## A comparison of band gap and effective hole mass across crystals that contain indium

Calculations with GLLB-SC in GPAW provide the band gap and effective hole mass of the 7 crystals that contain indium shown in the table below. Relaxation of the crystal structures was carried out in advance with PBEsol. Of the quantities listed, only the mean atomic mass is independent of the calculations, since it is fixed by the formula.

```
crystal,band gap (eV),hole mass (mₑ),mean atomic mass (u)
Ga2In2AsP3 (Pmm2),1.290,0.18,67.12
InP (wurtzite),1.571,0.23,72.90
AlIn2AsP2 (Imm2),2.062,0.24,65.58
Al2In2SeS3 (Pm),2.496,0.55,57.34
GaInBi2S6 (P-6m2),1.033,0.74,79.49
Al3InN4 (Pm),3.617,0.92,31.47
AlGaIn2O6 (R3),4.292,2.03,42.23
```

In general, the band gap decreases as the mean atomic mass increases, although the correspondence is not strict. InP departs from this tendency. Its mean atomic mass is higher than that of Ga2In2AsP3 (72.90 u against 67.12 u), yet its band gap is larger (1.571 eV against 1.290 eV). Of the crystals listed, AlGaIn2O6 has the largest band gap, at 4.292 eV, and GaInBi2S6 the smallest band gap, at 1.033 eV. The 4 crystals that contain aluminium have a mean band gap of 3.117 eV, compared with 1.298 eV for the remainder.